For 11 crystals that contain zirconium, the table reports the transverse speed of sound, minimum optical phonon frequency and maximum zone-centre phonon frequency without LO shift, computed at the PET-MAD-S 1.6 level in UPET.

```
crystal	transverse speed of sound (km/s)	min. optical phonon at Γ (cm⁻¹)	max. phonon at Γ, no LO shift (cm⁻¹)
Zr4Hf3N7 (C2/m)	3.653	95.1	504.5
ZrWTe4 (Pc)	1.639	27.2	217.3
ZrHfNb2N4 (P-6m2)	4.333	102.8	664.6
Zr3TaSi3Ge (Pm)	3.444	110.1	414.4
Ba3ZrSn2O9 (P-3m1)	3.877	102.7	776.7
ZrV3Rh12 (Im-3m)	3.455	99.2	251.7
ZrHfMo2N4 (P2/m)	4.173	19.7	562.9
ZrHfC2 (P4/mmm)	4.180	165.0	527.9
ZrHf2PC (R3m)	2.962	85.0	506.4
ZrAlPd (Imma)	3.382	94.9	413.1
ZrTi4N5 (Immm)	5.052	153.1	586.1
```

A higher maximum zone-centre phonon frequency without LO shift goes, for most of the crystals, with a higher transverse speed of sound. ZrHf2PC and ZrV3Rh12 run against the tendency: with a maximum zone-centre phonon frequency without LO shift of 506.4 cm⁻¹ against 251.7 cm⁻¹, ZrHf2PC has the higher maximum zone-centre phonon frequency without LO shift, whereas its transverse speed of sound, 2.962 km/s against 3.455 km/s, is lower. For the 4 crystals that contain nitrogen, the transverse speed of sound averages 4.303 km/s. The other crystals average 3.277 km/s.